Point defects in crystals that contain aluminium: calculated density of states near the Fermi level, change in volume per atom and distance to the site's neighbours

For 11 point defects in crystals that contain aluminium, the density of states near the Fermi level, change in volume per atom and distance to the site's neighbours were calculated with HSE06, using the unnamed plane-wave code, and are summarised in the table.

```
crystal     crystal structure                      defect  DOS within 0.4 eV of the Fermi level (states/eV per atom)  change in volume (%)  mean distance to neighbours (Å)
AlPt3              Cu3Au type  Cd-doped, cell of 32 atoms                                                      0.519                   1.2                            2.811
TiTaAl2                P4/mmm  Zn-doped, cell of 32 atoms                                                      0.443                  −0.1                            2.850
AlRu                CsCl type                    6.25% As                                                      0.392                   1.0                            2.745
Nb2AlMo2C3           P6_3/mmc                       25% W                                                      0.357                   0.1                            2.076
Al2Pt            antifluorite  Fe-doped, cell of 48 atoms                                                      0.336                  −0.2                            2.538
Nb2AlC               P6_3/mmc                    12.5% Cd                                                      0.311                   1.1                            3.011
Al2Cu                  I4/mcm                    6.25% Sb                                                      0.255                   2.7                            3.024
Al3Ir                P6_3/mmc                    12.5% Pt                                                      0.191                   0.3                            2.689
AlCu                     C2/m                       5% Hg                                                      0.187                   1.3                            2.764
TaAl3                  I4/mmm                      20% Zr                                                      0.176                   2.1                            2.856
AlPt                    P2_13                    6.25% Mn                                                      0.113                   0.9                            2.725
```

Values of the distance to the site's neighbours range from 2.076 Å for Nb2AlMo2C3 with 25% W to 3.024 Å for Al2Cu with 6.25% Sb. A general tendency is seen: as the distance to the site's neighbours becomes larger, the change in volume per atom mostly becomes larger too.

An exception is seen for Zn-doped TiTaAl2 and AlRu with 6.25% As: Zn-doped TiTaAl2 has the larger distance to the site's neighbours of the two (2.850 Å against 2.745 Å), yet its change in volume per atom is smaller (−0.1 % against 1.0 %). The tendency is also broken by Nb2AlC with 12.5% Cd and AlCu with 5% Hg: the distance to the site's neighbours is larger for Nb2AlC with 12.5% Cd (3.011 Å) than for AlCu with 5% Hg (2.764 Å), yet the change in volume per atom of Nb2AlC with 12.5% Cd, 1.1 %, is smaller than the 1.3 % found for AlCu with 5% Hg. Although the distance to the site's neighbours is almost equal for Nb2AlC with 12.5% Cd and Al2Cu with 6.25% Sb (3.011 Å against 3.024 Å), the change in volume per atom differs clearly, at 1.1 % and 2.7 %.